For 11 crystals that contain selenium, the volumes per atom are given in the following table. The values were obtained from calculations with PBE in Quantum ESPRESSO. It should be kept in mind that the mean atomic mass follows from the formula and is not a result of the calculations.

```
crystal              mean atomic mass (u)  volume per atom (Å³)
Hg3Te2Se (P3m1)                     156.0                  34.9
WSe3 (P6/mmm)                       105.2                  32.8
Cs2Zn3SeN2 (P6/mmm)                  71.1                  30.9
Na2Au2TeSe (Amm2)                   107.7                  26.3
CuSbTeSe (P3m1)                      98.0                  26.1
Ge4TeSe3 (R3m)                       81.9                  25.0
MgPb2SeS2 (Immm)                     97.0                  24.9
ZnCdSeS (P3m1)                       72.2                  24.8
NaLiSeS (P3m1)                       35.2                  21.4
Ti8SeC2S (C222)                      43.2                  16.1
Ti3SeS2 (P-6m2)                      47.8                  15.6
```

It can be seen that mean atomic mass and volume per atom mostly rise together: the crystals with a higher mean atomic mass usually have a larger volume per atom. Not all crystals follow the trend, as MgPb2SeS2 and Cs2Zn3SeN2 show. The mean atomic mass is higher for MgPb2SeS2 (97.0 u versus 71.1 u), but the volume per atom of MgPb2SeS2, 24.9 Å³, is smaller than that of Cs2Zn3SeN2, 30.9 Å³.

When the mean volume per atom is taken separately, 20.6 Å³ is obtained for the 5 crystals that contain sulfur and 29.3 Å³ for the others. The volume per atom ranges from 15.6 Å³ for Ti3SeS2 to 34.9 Å³ for Hg3Te2Se.